**Volumes per atom of crystals that contain molybdenum**

What follows are the calculated volumes per atom of 13 crystals that contain molybdenum. The method was PET-OMat-S, and the program was UPET 0.3.1. The mean atomic mass needs no simulation. Each formula determines it.

| crystal | volume per atom (Å³) | mean atomic mass (u) |
|---|---|---|
| Ta2Mo (I4/mmm) | 17.3 | 152.62 |
| TiNi4Mo (C2/m) | 12.3 | 63.10 |
| HfMoN2O2 (C2/m) | 14.1 | 55.74 |
| MoTe3O12 (P4/mmm) | 13.9 | 41.92 |
| RuWMoO9 (P4mm) | 13.8 | 43.74 |
| NbMoO5 (Amm2) | 14.1 | 38.41 |
| Ag5RhMo2 (Amm2) | 16.9 | 104.27 |
| WMo3 (P4/mmm) | 15.9 | 117.92 |
| NiMoP (P-62m) | 12.3 | 61.87 |
| Ta2MoO8 (Cmm2) | 14.1 | 53.26 |
| HfMoN2 (P4/mmm) | 11.0 | 75.61 |
| K2NaMoF6 (Fm-3m) | 16.4 | 31.11 |
| AlFe2Mo (I4/mmm) | 12.5 | 58.66 |

Ta2Mo has the largest volume per atom in the table. The smallest belongs to HfMoN2. There is no clear link between the mean atomic mass and the volume per atom in these crystals.